The table lists electron affinity and band gap for 12 films that contain cadmium, calculated at the PBE level with CP2K. The geometries were relaxed with PBEsol prior to these calculations.

```
crystal           crystal structure   film  electron affinity (eV)  band gap (eV)
TaVCdO6(010)                     Cm  3.7 Å                     4.8           2.67
HfCdO3(11-20)                   R3c  8.3 Å                     4.0           2.27
ZnCdHgS3(11-20)                P3m1  4.0 Å                     3.9           1.99
CdPbSeS(11-20)                  R3m  4.2 Å                     3.5           1.70
CdTe(110)               zinc blende  6.9 Å                     3.5           1.70
ZnCdAsI(11-20)                  R3m  6.6 Å                     3.6           1.68
HgCdTe2(11-20)                 P3m1  9.2 Å                     3.9           1.25
Cd2AsBr(11-20)                 P3m1  4.2 Å                     4.1           1.17
SrZnCdAs2(11-20)               P3m1  4.3 Å                     3.2           1.12
SrCd2As2(10-11)               P-3m1  6.8 Å                     3.1           0.74
CdSnO3(001)                    Pnma  8.2 Å                     5.9           0.67
MnCdTeSe(11-20)                 R3m  6.5 Å                     4.3           0.32
```

The band gap and the electron affinity show no clear relation in this table. The band gap of TaVCdO6(010), 2.67 eV, is the largest band gap listed, while that of MnCdTeSe(11-20), 0.32 eV, is the smallest band gap.